Below are 14 crystals that contain phosphorus with their mean nearest-neighbour distance and density, as calculated in Quantum ESPRESSO with rev-vdW-DF2. Keep in mind that the mean atomic mass is worked out from the formula alone.

```
crystal    structure  mean nearest-neighbour distance (Å)  density (g/cm³)  mean atomic mass (u)
PF3             P6_3                               1.6099             2.01                 21.99
AlB5P2N4        P3m1                               1.6855             2.37                 16.58
BP              Fmm2                               1.8549             2.11                 20.89
AlBP2           Amm2                               1.9649             2.14                 24.93
GaBPN           P3m1                               2.0479             3.90                 31.38
GaP         P6_3/mmc                               2.2559             3.44                 50.35
AgBiP2Se6        R-3                               2.3515             5.50                 85.26
W2SbP2      P6_3/mmc                               2.5179            10.85                110.28
RuWP2Br2       P-6m2                               2.5239             7.29                 84.44
SnP             R-3m                               2.5634             4.61                 74.84
W4PI            P4mm                               2.7087            13.58                148.87
PbP            P-3m1                               2.7972             8.09                119.09
Bi4P2Se3       P-3m1                               2.8759             7.71                126.09
Ge2SbPTe5       P3m1                               2.9322             6.15                104.00
```

In terms of mean nearest-neighbour distance, PF3 sits at the low end with 1.6099 Å and Ge2SbPTe5 at the high end with 2.9322 Å. There is a rough trend that the mean nearest-neighbour distance is larger where the mean atomic mass is higher. W4PI and Ge2SbPTe5 go the other way. Although the mean atomic mass of W4PI (148.87 u) is higher than that of Ge2SbPTe5 (104.00 u), the mean nearest-neighbour distance of W4PI (2.7087 Å) is smaller than that of Ge2SbPTe5 (2.9322 Å).